The table lists the mean nearest-neighbour distance and density of 8 crystals that contain rhodium, calculated with PBE in Quantum ESPRESSO 7.5. The mean atomic mass is not a calculated result but follows from the chemical formula.

\begin{tabular}{lrrrr}
\hline
crystal & structure & mean nearest-neighbour distance (Å) & density (g/cm³) & mean atomic mass (u) \\
\hline
LiRhO2 & R-3m & 2.108 & 6.06 & 35 \\
CuRhO2 & R-3m & 2.155 & 7.83 & 50 \\
CuRhO2 & I4\_1/amd & 2.088 & 7.58 & 50 \\
Al3Ni2Rh & P-3m1 & 2.529 & 6.57 & 50 \\
Al4NiRhRu2 & R-3m & 2.546 & 7.45 & 59 \\
TiRh3 & Cu3Au type & 2.722 & 10.38 & 89 \\
RhRu2 & CdI2 type & 2.657 & 12.13 & 102 \\
TaNbRhRu5 & Pmm2 & 2.743 & 12.42 & 110 \\
\hline
\end{tabular}

The highest density belongs to TaNbRhRu5 (12.42 g/cm³), the lowest to LiRhO2 (6.06 g/cm³). A higher density mostly goes with a higher mean atomic mass. Compared with Al4NiRhRu2, CuRhO2 (R-3m) has a higher density, 7.83 g/cm³ against 7.45 g/cm³, and nevertheless a lower mean atomic mass, 50 u against 59 u. Heavier atoms would raise the density of Al4NiRhRu2, but they occupy 13.14 Å³ each, compared with 10.53 Å³ in CuRhO2 (R-3m). The larger volume per atom makes Al4NiRhRu2 the less dense of the two.